The table below lists the density, volume per atom and formation energy of 13 crystals of three elements, calculated with PET-OMat-S in UPET. The mean atomic mass in the table is not a result of the calculations but follows directly from the formula.

| crystal | structure | density (g/cm³) | volume per atom (Å³) | formation energy (eV/atom) | mean atomic mass (u) |
|---|---|---|---|---|---|
| LiScS2 | R3m | 2.06 | 23.381 | -1.53 | 29 |
| Mg6SnP | Amm2 | 2.76 | 22.252 | -0.09 | 37 |
| Rb3BrCl2 | P-6m2 | 2.86 | 39.427 | -1.98 | 68 |
| NbMoS4 | Cmmm | 4.49 | 19.525 | -0.66 | 53 |
| LaAlGe | I4_1md | 5.58 | 23.669 | -0.71 | 80 |
| Ge2Pb3S5 | R-3m | 6.38 | 24.128 | -0.39 | 93 |
| AlIn7N8 | P-42m | 6.40 | 15.300 | -0.13 | 59 |
| HfVSe4 | P4/mmm | 6.90 | 21.877 | -0.64 | 91 |
| Ru3OsP8 | C2/m | 6.93 | 14.792 | -0.60 | 62 |
| TiTaSi2 | Cmmm | 7.67 | 15.418 | -0.37 | 71 |
| MnFe2Co | Pmmm | 8.37 | 11.181 | 0.05 | 56 |
| CuPbH3 | cubic perovskite | 8.48 | 10.716 | 0.36 | 55 |
| CuAuSn2 | R3 | 9.52 | 21.716 | -0.12 | 124 |

The largest volume per atom in the table is found for Rb3BrCl2 (39.427 Å³), and the smallest volume per atom for CuPbH3 (10.716 Å³). A higher density mostly goes together with a smaller volume per atom in this table. Exceptions exist, such as CuAuSn2 compared with Ru3OsP8. The density of CuAuSn2 (9.52 g/cm³) is higher than that of Ru3OsP8 (6.93 g/cm³), but its volume per atom (21.716 Å³) is larger than 14.792 Å³. Density is mean atomic mass divided by volume per atom. CuAuSn2 has the larger volume per atom, but its atoms are heavier on average (124 u compared with 62 u for Ru3OsP8), and this is why CuAuSn2 ends up the denser of the two. This is also observed for Ge2Pb3S5 and Mg6SnP. Here, Ge2Pb3S5 is found to have the higher density of the two (6.38 g/cm³, against 2.76 g/cm³ for Mg6SnP), but a volume per atom of 24.128 Å³, which is larger than the 22.252 Å³ of Mg6SnP. Although the atoms of Ge2Pb3S5 take up more room than those of Mg6SnP, Ge2Pb3S5 has the higher density. The reason is the mean atomic mass, which is 93 u for Ge2Pb3S5 and 37 u for Mg6SnP, and density is that mass divided by the volume per atom.